**Distance to the site's neighbours and change in volume per atom in a set of point defects in crystals that contain tellurium**

For 17 point defects in crystals that contain tellurium, I calculated distance to the site's neighbours and change in volume per atom with rev-vdW-DF2 in Quantum ESPRESSO, and the table collects them.

```
crystal     crystal structure                                                                defect  mean distance to neighbours (Å)  change in volume (%)
Ge2SbAsTe5               P3m1                                                                 20% I                           3.3346                 5.074
YGe2SbTe5                P3m1                                            Zn-doped, cell of 36 atoms                           3.1448                -0.411
Ge2Sb2Te5               P-3m1                                                              12.5% Sn                           3.1292                -0.802
MoTe2                P6_3/mmc                                                                25% In                           3.1269                 4.334
Te                     P3_221                    11.1% Bi, +1.6% biaxial strain in the (0001) plane                           3.0709                -1.826
WMoTe4                  P-6m2  Bi-doped, −1.5% biaxial strain in the (0001) plane, cell of 24 atoms                           3.0515                 4.367
TaWTe4                  P-6m2                                                                25% Sb                           2.9687                -3.095
Ge2As2Te5               P-3m1                                                                 5% Bi                           2.9520                -0.625
Sc2Ge2Te5               P-3m1                                                                 5% Sb                           2.9382                -0.612
WMoTe3Se                 P3m1                                            Bi-doped, cell of 24 atoms                           2.8751                -0.147
GeSb2Te3S                 R3m                                             P-doped, cell of 28 atoms                           2.8430                -1.002
W4Te3S5                  P3m1                                                              11.1% Sb                           2.7972                -0.594
Mo2Te3Se                P-6m2                                            Sb-doped, cell of 36 atoms                           2.7767                 0.074
W4Te5S3                    Pm                                                                25% Ta                           2.7629                 0.770
TiWTe2Se2               P-6m2                                             I-doped, cell of 24 atoms                           2.7497                -0.215
TiMoTe2S2               P-6m2                                            Sc-doped, cell of 24 atoms                           2.5615                 2.035
TiTe2               CdI2 type                                            Se-doped, cell of 27 atoms                           2.5551                -0.784
```

Of all entries, Ge2SbAsTe5 with 20% I shows the largest distance to the site's neighbours, 3.3346 Å, and Se-doped TiTe2 the smallest, 2.5551 Å. For these crystals, knowing the distance to the site's neighbours tells you little about the change in volume per atom.